I computed the change in volume per atom and density of states near the Fermi level of 7 point defects in crystals that contain platinum at the SG4 level with VASP, and the table below summarizes the values.

```
crystal   crystal structure                      defect  change in volume (%)  DOS within 0.4 eV of the Fermi level (states/eV per atom)
Pt2Si                 P-62m                    16.7% Ni                −2.873                                                      0.286
In2Pt          antifluorite                      25% Sn                 6.536                                                      0.318
Cu3Pt            Cu3Au type  Ag-doped, cell of 32 atoms                 0.365                                                      0.413
CuPt                   R-3m  Ag-doped, cell of 32 atoms                 0.334                                                      0.502
Ti2PdPt9             P4/mmm  Cu-doped, cell of 24 atoms                −0.772                                                      0.710
InPt7                 Fm-3m  Cd-doped, cell of 64 atoms                −0.081                                                      1.142
V3Pt                  Pm-3n  Mo-doped, cell of 32 atoms                 0.606                                                      1.228
```

I obtain the largest change in volume per atom for In2Pt with 25% Sn, with 6.536 %, and the smallest for Pt2Si with 16.7% Ni, with −2.873 %. Within this set, the change in volume per atom and the density of states near the Fermi level vary without any evident connection.